For 7 crystals that contain carbon, the mean nearest-neighbour distance and maximum zone-centre phonon frequency without LO shift were calculated with PET-MAD-S 1.6, using UPET, and are collected in the table that follows.

| crystal | structure | mean nearest-neighbour distance (Å) | max. phonon at Γ, no LO shift (cm⁻¹) |
|---|---|---|---|
| LiInC12 | P6/mmm | 1.6357 | 1261.84 |
| Si4SnC5 | I-4m2 | 1.9265 | 874.09 |
| TiTaCN | Cm | 2.1482 | 657.57 |
| Ta4V3C7 | R-3m | 2.1543 | 664.08 |
| Si5Ge4PbC2 | Pm | 2.1697 | 839.65 |
| Zr2TaC2N | I4/mmm | 2.2426 | 561.23 |
| ZrHf3C4 | P4/mmm | 2.3178 | 601.88 |

On the whole, crystals with a larger mean nearest-neighbour distance have a lower maximum zone-centre phonon frequency without LO shift. One exception is Si5Ge4PbC2. Its mean nearest-neighbour distance of 2.1697 Å exceeds the 2.1482 Å of TiTaCN, while its maximum zone-centre phonon frequency without LO shift, at 839.65 cm⁻¹, is higher than that of TiTaCN, at 657.57 cm⁻¹. The mean nearest-neighbour distance is largest for ZrHf3C4, which reaches 2.3178 Å, and smallest for LiInC12, which has 1.6357 Å.